Listed below are 15 crystals that contain rubidium with their density and effective electron mass. All values were calculated with PBEsol in VASP.

```
crystal,density (g/cm³),electron mass (mₑ)
Rb2MoO4 (spinel),4.065,3.287
CsRbYTlCl6 (F-43m),3.425,0.704
Rb3Ta3B2O12 (P-62m),6.285,0.530
Rb3NaF4 (Pm-3m),3.616,0.520
RbK3H4 (Pm-3m),1.857,0.503
Rb2PbSeSO6 (R-3m),4.856,0.469
Rb2CdI3Cl (Immm),4.162,0.424
Rb5Br2Cl3 (Immm),3.108,0.395
Rb2AgAsO4 (P2_1/m),4.938,0.388
RbGaH4 (I-4m2),2.695,0.375
Rb6Br5Cl (C2/m),3.958,0.313
RbGaO2 (Fd-3m),4.270,0.309
RbYCdN2 (Ima2),4.355,0.265
CsRbPb2I6 (P4/mmm),4.763,0.151
RbCdP (P4/nmm),4.740,0.103
```

Of all crystals listed, Rb3Ta3B2O12 has the highest density, at 6.285 g/cm³, and RbK3H4 the lowest, at 1.857 g/cm³. In this table, the effective electron mass does not follow the density in any clear way. The 5 crystals that contain oxygen have a mean density of 4.883 g/cm³, and the others one of 3.668 g/cm³.